### Values of band gaps obtained for crystals with the rock-salt structure

For 11 crystals with the rock-salt structure, the band gaps were calculated with G0W0@PBEsol using VASP 6.6.1, and the results are given in the following table. Before these calculations, the structures had been relaxed using r2SCAN. The mean atomic mass given in the table was not a result of the calculations but followed from the chemical formula.

| crystal | mean atomic mass (u) | band gap (eV) |
|---|---|---|
| LiH | 4 | 4.7 |
| LiF | 13 | 13.7 |
| MgS | 28 | 4.3 |
| NaCl | 29 | 8.0 |
| KBr | 60 | 7.0 |
| ScSe | 62 | 0.0 |
| RbBr | 83 | 6.8 |
| BaS | 85 | 3.5 |
| TaC | 96 | 0.0 |
| CdTe | 120 | 0.0 |
| PbTe | 167 | 1.1 |

Crystals with a higher mean atomic mass tended to have a smaller band gap. Compared with LiH, NaCl had a higher mean atomic mass, 29 u against 4 u, and yet a larger band gap, 8.0 eV against 4.7 eV, contrary to the tendency.